Calculations with WC in SIESTA 5.4.2 gave the density and mean nearest-neighbour distance of 15 crystals that contain carbon. These values are collected in the table. The column of mean atomic mass is not output of the calculations. It is taken from the formula.

| crystal | mean atomic mass (u) | density (g/cm³) | mean nearest-neighbour distance (Å) |
|---|---|---|---|
| LiC (Immm) | 9.48 | 1.37 | 1.738 |
| KCaCO3F (P-6m2) | 22.60 | 2.65 | 1.774 |
| ZnCO3 (R-3c) | 25.08 | 4.48 | 1.462 |
| Cr6C5 (C2/m) | 33.82 | 6.21 | 1.898 |
| TiCrAlC (P-3m1) | 34.71 | 4.70 | 2.182 |
| GeC (wurtzite) | 42.32 | 5.79 | 1.987 |
| NbVCN (P-6m2) | 42.47 | 6.10 | 2.043 |
| AlCo3C (Pm-3m) | 43.16 | 7.09 | 2.001 |
| TiWC2 (R-3m) | 63.93 | 10.43 | 2.160 |
| ZrTaC2 (P4/mmm) | 74.05 | 10.41 | 2.267 |
| SiGePbC (R3m) | 79.98 | 6.58 | 2.129 |
| TaNbC (P3m1) | 95.29 | 11.50 | 2.181 |
| HfTa3C4 (Pmmm) | 96.17 | 14.15 | 2.229 |
| Ta5WC6 (Cmmm) | 96.72 | 14.76 | 2.210 |
| Ta6C5 (C2/m) | 104.16 | 14.59 | 2.149 |

In mean nearest-neighbour distance, ZrTaC2 leads the table with 2.267 Å. ZnCO3 comes last with 1.462 Å. Where the mean nearest-neighbour distance is larger, the mean atomic mass is mostly higher too.

Check ZrTaC2 and Ta6C5 for yourself. ZrTaC2 has the larger mean nearest-neighbour distance (2.267 Å, against 2.149 Å for Ta6C5), yet its mean atomic mass (74.05 u) is lower than that of Ta6C5 (104.16 u). With 2.160 Å and 2.149 Å, the mean nearest-neighbour distance of TiWC2 and Ta6C5 is nearly the same. The mean atomic mass of TiWC2 is 63.93 u, that of Ta6C5 is 104.16 u.